# Films with (10-10) faces and their surface energy and mean nearest-neighbour distance

Here we look at 14 films with (10-10) faces. For each one, SevenNet-l3i5 calculations in SevenNet gave the surface energy and mean nearest-neighbour distance shown in the table.

```
crystal          crystal structure    film  surface energy (J/m²)  mean nearest-neighbour distance (Å)
CsTlI2(10-10)                P-3m1   4.5 Å                    0.1                               3.5556
CdTe(10-10)               wurtzite  12.1 Å                    0.2                               2.8224
ZnCoTe2(10-10)               P-3m1   7.3 Å                    0.3                               2.5891
CdS(10-10)                wurtzite  14.3 Å                    0.3                               2.5251
Cu3AuSn4(10-10)              P-3m1  10.8 Å                    0.5                               2.6187
TiS(10-10)               NiAs type   8.5 Å                    0.8                               2.3998
ZnO(10-10)                wurtzite  11.4 Å                    0.9                               1.9485
LaInPd2(10-10)            P6_3/mmc  12.0 Å                    1.0                               2.8095
GaN(10-10)                wurtzite  11.0 Å                    1.5                               1.9136
CrMo3N4(10-10)               P-3m1   9.7 Å                    1.8                               2.0894
NiRu(10-10)                   R-3m   3.8 Å                    1.9                               2.4657
HfN(10-10)               NiAs type   5.4 Å                    2.0                               2.1877
HfTi2N3(10-10)               P-3m1   7.9 Å                    2.3                               2.0372
ZrHfC2(10-10)                 R-3m   3.8 Å                    2.4                               2.2053
```

Compare the surface energy and mean nearest-neighbour distance columns: a higher surface energy tends to go with a smaller mean nearest-neighbour distance. An exception is ZrHfC2(10-10): its surface energy is higher than that of GaN(10-10) (2.4 J/m² against 1.5 J/m²), yet its mean nearest-neighbour distance is larger (2.2053 Å against 1.9136 Å). Likewise, NiRu(10-10) has a higher surface energy than ZnO(10-10) (1.9 J/m² and 0.9 J/m²), while its mean nearest-neighbour distance is larger (2.4657 Å and 1.9485 Å). The highest surface energy in the table belongs to ZrHfC2(10-10) (2.4 J/m²), the lowest to CsTlI2(10-10) (0.1 J/m²). Averaged over the 3 crystals that contain hafnium, the surface energy is 2.2 J/m². The remaining crystals average 0.8 J/m².